## Calculated density of states near the Fermi level, distance to the site's neighbours and change in volume per atom of point defects in crystals that contain chromium

Calculations with r2SCAN in the unnamed code gave the density of states near the Fermi level, distance to the site's neighbours and change in volume per atom listed here for 9 point defects in crystals that contain chromium.

| crystal | crystal structure | defect | DOS within 0.4 eV of the Fermi level (states/eV per atom) | mean distance to neighbours (Å) | change in volume (%) |
|---|---|---|---|---|---|
| VCrO3 | R3c | Cd-doped, cell of 40 atoms | 0.24 | 2.2389 | 1.735 |
| Cr2N | P-31m | C-doped, cell of 27 atoms | 1.01 | 1.9200 | 0.398 |
| CrIr3 | Cu3Au type | V-doped, cell of 32 atoms | 0.71 | 2.6890 | 0.045 |
| Nb2Cr2CN | P4mm | Cl-doped, cell of 24 atoms | 0.48 | 2.3767 | 4.205 |
| CrCo2Si | Heusler | Sn-doped, cell of 32 atoms | 0.43 | 2.5372 | 2.543 |
| ThCr2B6 | Immm | 8.33% F | 0.43 | 2.0884 | 4.059 |
| TiCrC2 | R-3m | Ta-doped, cell of 28 atoms | 0.50 | 2.1615 | 1.353 |
| NbCrW2N4 | P3m1 | 4.17% S | 0.44 | 2.3262 | 1.984 |
| Cr3Rh | Pm-3n | Pt-doped, cell of 32 atoms | 1.36 | 2.6017 | 0.420 |

At 2.6890 Å, the distance to the site's neighbours of V-doped CrIr3 is the largest in the table. The smallest is that of C-doped Cr2N, at 1.9200 Å. Here the distance to the site's neighbours shows no consistent relation to the density of states near the Fermi level.